# Volume per atom, maximum zone-centre phonon frequency without LO shift and density of crystals that contain oxygen

In this exercise we look at 7 crystals that contain oxygen. Their volume per atom, maximum zone-centre phonon frequency without LO shift and density were calculated with SevenNet-l3i5, using SevenNet 0.13.0, and are listed in the table. The mean atomic mass is not a result of the calculations. It follows directly from the formula. Whether each of these crystals can be made is not shown by calculations of this kind, and a few of them exist only on paper.

| crystal | structure | volume per atom (Å³) | mean atomic mass (u) | max. phonon at Γ, no LO shift (cm⁻¹) | density (g/cm³) |
|---|---|---|---|---|---|
| MgTiO3 | cubic perovskite | 11.3 | 24.0 | 614 | 3.519 |
| SrSn2PbO6 | I-42m | 13.9 | 62.8 | 697 | 7.519 |
| ZnCdSn2O6 | Cm | 14.0 | 51.1 | 622 | 6.073 |
| SrTi2PbO6 | P-6m2 | 14.0 | 48.7 | 680 | 5.772 |
| WO3 | ReO3 type | 14.4 | 58.0 | 587 | 6.682 |
| Zn3Sn2O5 | Imm2 | 15.0 | 51.4 | 510 | 5.673 |
| LaTa2TlO7 | P4/mmm | 15.7 | 74.3 | 869 | 7.837 |

- A higher density mostly goes with a higher maximum zone-centre phonon frequency without LO shift in this table.
- Compare WO3 with SrTi2PbO6. The density of WO3 is higher (6.682 g/cm³ against 5.772 g/cm³), while its maximum zone-centre phonon frequency without LO shift is lower (587 cm⁻¹ against 680 cm⁻¹).
- SrTi2PbO6 and Zn3Sn2O5 have nearly the same density (5.772 g/cm³ and 5.673 g/cm³), but clearly different values of maximum zone-centre phonon frequency without LO shift: 680 cm⁻¹ and 510 cm⁻¹.
- LaTa2TlO7 has the highest maximum zone-centre phonon frequency without LO shift in the table, 869 cm⁻¹, and Zn3Sn2O5 the lowest, 510 cm⁻¹.